The table below lists the layer spacing, electron affinity and mean nearest-neighbour distance of 15 sheets that contain zirconium, all calculated with r2SCAN+D3(BJ) in VASP 6.6.1.

```
crystal,form,layer spacing (Å),electron affinity (eV),mean nearest-neighbour distance (Å)
ZrSn3Se8,2 layers,6.23,5.80,2.6981
ZrPbBr6,2 layers,6.33,4.22,2.6853
ZrHf2Se6,2 layers,6.22,5.07,2.6662
ZrHf4Se10,2 layers,6.22,5.05,2.6636
Zr2HfTiSe8,2 layers,6.16,5.38,2.6265
Zr2TiSe6,2 layers,6.14,5.40,2.6169
ZrHf2Se2S4,2 layers,6.01,5.12,2.5647
ZrS2,3 layers,5.85,5.32,2.5637
ZrSn3S8,2 layers,5.96,5.86,2.5626
ZrHfS4,2 layers,5.88,5.25,2.5435
ZrSe3,2 layers,9.41,4.92,2.5391
Zr2PtSnS8,2 layers,5.81,5.38,2.4663
ZrHfTiS6,2 layers,5.82,5.53,2.4657
ZrIN,2 layers,9.51,4.42,2.4189
ZrBrN,2 layers,8.72,4.46,2.3470
```

In most of the table, the electron affinity falls as the layer spacing rises, so that a larger layer spacing tends to come with a smaller electron affinity. ZrSn3Se8 and ZrHfS4 go against the tendency. Although the layer spacing of ZrSn3Se8 is larger (6.23 Å versus 5.88 Å), its electron affinity is larger than that of ZrHfS4 (5.80 eV versus 5.25 eV). A similar layer spacing does not guarantee a similar electron affinity. ZrPbBr6 has 6.33 Å and ZrHf2Se6 has 6.22 Å, but their electron affinities are 4.22 eV and 5.07 eV. The 3 crystals that contain tin have a mean electron affinity of 5.68 eV, the others one of 5.01 eV. The electron affinity ranges from 4.22 eV for ZrPbBr6 up to 5.86 eV for ZrSn3S8.